Calculated here with PBE+U in VASP: maximum atomic spin moment and band gap on the k-point mesh of 6 crystals of space group Cmcm, one row per crystal. Zero stands for any gap under 0.1 eV.

| crystal | max. spin moment of an atom (μB) | gap on the k-point mesh (eV) |
|---|---|---|
| Na2Li2VO4 | 0.96 | 1.83 |
| MgV2O5 | 1.06 | 2.45 |
| RbLiMnO3 | 2.96 | 0.98 |
| EuZn10Rh2 | 6.72 | 0.00 |
| EuAuSn2 | 6.75 | 0.00 |
| Gd3MoC7 | 6.99 | 0.00 |

There is a general tendency for a larger maximum atomic spin moment to come with a smaller band gap on the k-point mesh. Compared with Na2Li2VO4, MgV2O5 has a larger maximum atomic spin moment, 1.06 μB against 0.96 μB, and nevertheless a larger band gap on the k-point mesh, 2.45 eV against 1.83 eV.

At the top of the range sits Gd3MoC7, with a maximum atomic spin moment of 6.99 μB. Na2Li2VO4 is at the bottom with 0.96 μB. Among the 3 crystals that contain oxygen, the mean maximum atomic spin moment comes to 1.66 μB, while the others have a mean of 6.82 μB.